### Results for point defects in crystals that contain antimony: maximum shift of a host atom and maximum gap near the Fermi level

We calculated the maximum shift of a host atom and maximum gap near the Fermi level of 9 point defects in crystals that contain antimony. The calculations used PBE and were run in VASP.

```
crystal      crystal structure                                                       defect  max. shift of a host atom (Å)  max. gap near the Fermi level (eV)
AlSb               zinc blende                          Sb-on-Al antisite, cell of 32 atoms                           0.27                                 0.4
AlGaInSb3                 P3m1         Sb vacancy (next to 3 Ga and 1 In), cell of 23 atoms                           1.20                                 0.2
Al2SbAs                    R3m  Sb-on-Al antisite (next to 3 As and 1 Sb), cell of 28 atoms                           0.33                                 0.7
Sb4Te3S3                     –            Te vacancy (6-fold site), sheet, cell of 19 atoms                           0.81                                 1.0
BiSb3Te3S3                   –     Bi-on-Te antisite (site 2 of 3), sheet, cell of 20 atoms                           0.26                                 0.8
LaBeSbO                 P4/nmm                                 La vacancy, cell of 31 atoms                           0.25                                 0.6
KNaSb2O6                    R3                   Sb vacancy (site 1 of 2), cell of 29 atoms                           0.67                                 1.4
Al2InSb3                  P3m1                   Al vacancy (site 2 of 2), cell of 23 atoms                           0.31                                 0.4
GeSb2Te2Se2                  –                   Sb-on-Ge antisite, sheet, cell of 28 atoms                           0.12                                 0.7
```

The maximum shift of a host atom is largest for the Sb vacancy in AlGaInSb3 (1.20 Å) and smallest for the Sb-on-Ge antisite in GeSb2Te2Se2 (0.12 Å). The data give no clear trend between the maximum gap near the Fermi level and the maximum shift of a host atom.